## Crystals of three elements: maximum zone-centre phonon frequency without LO shift, Debye temperature and Young's modulus

The table lists the maximum zone-centre phonon frequency without LO shift, Debye temperature and Young's modulus of 16 crystals of three elements. All values were calculated with PBE+D3 in CP2K.

```
crystal           max. phonon at Γ, no LO shift (cm⁻¹)  elastic Debye temperature (K)  Young's modulus (GPa)
ZnHg2Te3 (I-4m2)                                   171                          148.7                   38.9
GeSn2Sb (Cm)                                       151                          195.2                   54.6
LiSbTe2 (R-3m)                                     212                          219.6                   57.6
LuBiO3 (P3m1)                                      470                          222.7                   72.3
Lu2BiAs (R-3m)                                     165                          230.1                  106.9
ZnIn2S4 (I-4)                                      327                          258.4                   54.2
LiSbSe2 (R-3m)                                     253                          267.6                   68.0
Ca4BiAs (I4mm)                                     232                          274.2                   65.6
LiAgH2 (R-3m)                                     1673                          291.8                   44.5
Al3Sb2As (I-4m2)                                   352                          315.1                   83.5
Al4SbAs3 (Amm2)                                    374                          357.5                   94.7
In2BP3 (I-4m2)                                     604                          357.9                  101.0
Al4SbAs3 (P-43m)                                   386                          358.4                   95.3
Al3As2P (P3m1)                                     428                          428.8                  108.7
SiSnC2 (R3m)                                       870                          589.5                  229.4
GaBP2 (R3m)                                        726                          610.7                  194.4
```

Crystals with a higher Young's modulus tend to have a higher Debye temperature. The trend is not strict. LuBiO3 and LiAgH2 run against this trend. LuBiO3 has the higher Young's modulus (72.3 GPa against 44.5 GPa). Yet its Debye temperature is lower, at 222.7 K against 291.8 K. In Young's modulus, Lu2BiAs and Al3As2P are almost the same, with 106.9 GPa and 108.7 GPa. In Debye temperature, they differ markedly, with 230.1 K and 428.8 K. The 3 crystals that contain phosphorus have a mean Debye temperature of 465.8 K. For the others, the mean is 286.8 K. The Debye temperature of GaBP2 is the highest in this set, at 610.7 K. At the other end, ZnHg2Te3 has a Debye temperature of 148.7 K.